**Worked example: mean nearest-neighbour distance and band gap of single layers**

For 17 single layers, the mean nearest-neighbour distance and band gap are given in the following table. The values were obtained from calculations with r2SCAN in GPAW 26.7.0.

<table>
<tr><th>crystal</th><th>mean nearest-neighbour distance (Å)</th><th>band gap (eV)</th></tr>
<tr><td>Pb8Se5S3</td><td>2.7357</td><td>1.8</td></tr>
<tr><td>Mo3Te3Se2S</td><td>2.5448</td><td>1.3</td></tr>
<tr><td>ReWSeS3</td><td>2.4045</td><td>0.0</td></tr>
<tr><td>FeCoPI</td><td>2.2449</td><td>0.0</td></tr>
<tr><td>InBr3</td><td>2.6974</td><td>3.6</td></tr>
<tr><td>Ga6TeSe5</td><td>2.4576</td><td>2.3</td></tr>
<tr><td>CaCl2</td><td>2.7513</td><td>6.4</td></tr>
<tr><td>Fe2SeS</td><td>2.1861</td><td>0.0</td></tr>
<tr><td>ReSnS4</td><td>2.4272</td><td>0.0</td></tr>
<tr><td>Bi2Br3Cl3</td><td>2.7810</td><td>3.5</td></tr>
<tr><td>ReWSe2S2</td><td>2.4243</td><td>0.0</td></tr>
<tr><td>NbMoSe2S2</td><td>2.4637</td><td>0.0</td></tr>
<tr><td>NbWTe2S2</td><td>2.5267</td><td>0.0</td></tr>
<tr><td>GaSb</td><td>2.5306</td><td>0.0</td></tr>
<tr><td>NiO</td><td>1.8741</td><td>0.0</td></tr>
<tr><td>Ge3Bi3SbAs2Se12</td><td>2.6738</td><td>0.3</td></tr>
<tr><td>WMoTeSeS2</td><td>2.4811</td><td>1.4</td></tr>
</table>

A larger mean nearest-neighbour distance mostly goes with a larger band gap in this table, but not in every case. An exception to this tendency is formed by GaSb and Ga6TeSe5. The mean nearest-neighbour distance of GaSb is larger (2.5306 Å against 2.4576 Å), yet its band gap (0.0 eV) is smaller than that of Ga6TeSe5 (2.3 eV). A second case of this kind is given by Ge3Bi3SbAs2Se12 and WMoTeSeS2. The mean nearest-neighbour distance is 2.6738 Å for Ge3Bi3SbAs2Se12 and 2.4811 Å for WMoTeSeS2, so it is larger for Ge3Bi3SbAs2Se12. The band gap, however, is 0.3 eV for Ge3Bi3SbAs2Se12 and 1.4 eV for WMoTeSeS2, which means that it is smaller for Ge3Bi3SbAs2Se12. The largest mean nearest-neighbour distance in the table is found for Bi2Br3Cl3 (2.7810 Å), and the smallest mean nearest-neighbour distance for NiO (1.8741 Å).